**Transverse speed of sound and volume per atom of crystals that contain nickel**

For 13 crystals that contain nickel, the transverse speed of sound and volume per atom were calculated with PET-OMat-S in UPET and are given in the table.

| crystal | transverse speed of sound (km/s) | volume per atom (Å³) |
|---|---|---|
| FeCo2Ni3 (C2/m) | 3.2 | 11.0 |
| Co2Ni3Cu2 (Cm) | 3.0 | 11.1 |
| FeCoNi9Pt (P3m1) | 3.0 | 11.3 |
| Fe6Co5Ni (Cmmm) | 2.7 | 11.5 |
| Al3Ni2Ru (P4/mmm) | 3.7 | 12.6 |
| NiCuPt (P3m1) | 2.4 | 13.0 |
| FeNiGe2 (Pmn2_1) | 2.8 | 13.4 |
| NiPd2PtSi4 (Pm) | 2.7 | 14.4 |
| ZrMnNi2 (Amm2) | 2.2 | 14.7 |
| Al7In2Ni6 (R3) | 3.6 | 14.7 |
| Ti2NiW (P4/mmm) | 2.3 | 14.9 |
| Ta8Ni3Pt (P422) | 2.3 | 16.2 |
| NiCu3Se2S2 (Cmm2) | 1.7 | 19.7 |

Where the volume per atom is larger, the transverse speed of sound is usually lower. This does not hold for Al7In2Ni6 and Fe6Co5Ni. The volume per atom of Al7In2Ni6 is larger, 14.7 Å³ against 11.5 Å³, while its transverse speed of sound is higher, 3.6 km/s against 2.7 km/s.